## Comparing crystals that contain cobalt by degree of spin polarisation near the Fermi level, maximum atomic spin moment and density of states near the Fermi level

Below you will find 14 crystals that contain cobalt. Their degree of spin polarisation near the Fermi level, maximum atomic spin moment and density of states near the Fermi level were calculated with PBEsol, and FLEUR MaX-R8.1 was the program used. These calculations start from structures that had already been relaxed with PBE. The mean atomic mass in the table is not a calculated result. It follows directly from the chemical formula.

| crystal | degree of spin polarisation (%) | mean atomic mass (u) | max. spin moment of an atom (μB) | DOS within 0.2 eV of the Fermi level (states/eV per atom) |
|---|---|---|---|---|
| Co3RuSi4 (R3) | 15.77 | 49 | 0.1 | 0.71 |
| Ti3CoRuMo (P4mm) | 8.51 | 67 | 0.4 | 0.78 |
| LaCo2P2 (I4/mmm) | 34.22 | 64 | 0.5 | 0.73 |
| Hf2CoNi3Si4 (C222) | 2.18 | 70 | 0.5 | 0.56 |
| InCoNi (P6_3/mmc) | 48.61 | 77 | 0.8 | 1.29 |
| Co3Ir (P6_3/mmc) | 1.47 | 92 | 1.5 | 1.26 |
| CoCu2 (C2/m) | 67.08 | 62 | 1.6 | 0.98 |
| Fe4Co (I4/mmm) | 34.30 | 56 | 2.4 | 1.20 |
| CdFeCo2 (P4/mmm) | 55.41 | 72 | 2.7 | 0.93 |
| FeCo (Amm2) | 60.75 | 57 | 2.7 | 0.89 |
| FeCoNi2 (F-43m) | 70.34 | 58 | 2.7 | 1.15 |
| Fe2Co2NiPt (P4/mmm) | 65.32 | 81 | 2.8 | 0.92 |
| Fe3Co2Ni (P-3m1) | 74.86 | 57 | 2.8 | 1.24 |
| Fe2Co3Ni5 (P4/mmm) | 77.85 | 58 | 2.8 | 1.37 |

Next, compare maximum atomic spin moment and degree of spin polarisation near the Fermi level. In this table, a larger maximum atomic spin moment usually goes along with a higher degree of spin polarisation near the Fermi level. Looking closely, Co3Ir and Co3RuSi4 do not fit the pattern. The maximum atomic spin moment is 1.5 μB for Co3Ir and 0.1 μB for Co3RuSi4, while the degree of spin polarisation near the Fermi level is 1.47 % for Co3Ir and 15.77 % for Co3RuSi4, so the degree of spin polarisation near the Fermi level of Co3Ir is lower. For a further exception, take CdFeCo2 and CoCu2. You would expect CdFeCo2, with the larger maximum atomic spin moment of 2.7 μB against 1.6 μB, to follow the trend. Its degree of spin polarisation near the Fermi level, however, is lower: 55.41 % for CdFeCo2 compared with 67.08 % for CoCu2. If we average separately, the 7 crystals that contain iron reach a mean degree of spin polarisation near the Fermi level of 62.69 %, and the rest reach 25.41 %.